Calculated net spin moment per atom, density of states near the Fermi level and degree of spin polarisation near the Fermi level of crystals of two elements

The table covers 6 crystals of two elements. Its columns give the net spin moment per atom, density of states near the Fermi level and degree of spin polarisation near the Fermi level. Every value comes from a calculation with PBEsol in FLEUR MaX-R8.1. The crystal structures were relaxed beforehand with r2SCAN.

```
crystal,structure,net moment per atom (μB),DOS within 0.2 eV of the Fermi level (states/eV per atom),degree of spin polarisation (%)
NbCo,WC type,0.40,1.310,18.46
Mn3Si,Cu3Au type,1.39,1.423,25.32
Co4W,I4/m,0.78,1.298,30.43
CoPt3,Cu3Au type,0.74,1.428,41.75
Ni3Pt,Cu3Au type,0.61,1.631,64.12
CoNi3,Cu3Au type,0.91,1.541,79.22
```

For Ni3Pt, the density of states near the Fermi level is 1.631 states/eV per atom. No other crystal here reaches that. At the other end stands Co4W, with 1.298 states/eV per atom. The degree of spin polarisation near the Fermi level tends to follow the density of states near the Fermi level. It is mostly higher where the density of states near the Fermi level is higher. Check NbCo and Co4W for yourself. NbCo has the higher density of states near the Fermi level (1.310 states/eV per atom, against 1.298 states/eV per atom for Co4W), yet its degree of spin polarisation near the Fermi level (18.46 %) is lower than that of Co4W (30.43 %).